Calculated minimum direct gap, electron affinity and ionisation energy of 9 films that contain zinc. Method revPBE, program GPAW. Geometries come from a relaxation with PBEsol.

| crystal | crystal structure | film | minimum direct gap (eV) | electron affinity (eV) | ionisation energy (eV) |
|---|---|---|---|---|---|
| ZnSnTeC(11-20) | R3m | 7.6 Å | 0.664 | 4.2 | 4.7 |
| ZnHgS2(11-20) | P3m1 | 7.9 Å | 1.691 | 4.1 | 5.8 |
| ZnHgSe2(11-20) | P3m1 | 6.2 Å | 1.644 | 3.9 | 5.6 |
| CdZnS2(11-20) | P3m1 | 9.8 Å | 2.141 | 3.8 | 6.0 |
| Mg2ZnS3(11-20) | P-3m1 | 9.1 Å | 1.163 | 3.7 | 4.9 |
| ZnSe(110) | – | 8 Å, Se at the surface | 2.051 | 3.5 | 5.6 |
| MgZn2CdS4(11-20) | P3m1 | 9.8 Å | 2.454 | 3.5 | 5.9 |
| Zn4SeS3(11-20) | P3m1 | 9.6 Å | 2.514 | 3.4 | 5.9 |
| Zn2PI(11-20) | R3m | 4.0 Å | 3.008 | 2.9 | 5.7 |

Electron affinity tends to fall as minimum direct gap rises in this table. An exception is ZnHgS2(11-20): its minimum direct gap is larger than that of Mg2ZnS3(11-20) (1.691 eV against 1.163 eV), yet its electron affinity is larger (4.1 eV against 3.7 eV). ZnSnTeC(11-20) has the largest electron affinity (4.2 eV), and Zn2PI(11-20) has the smallest electron affinity (2.9 eV).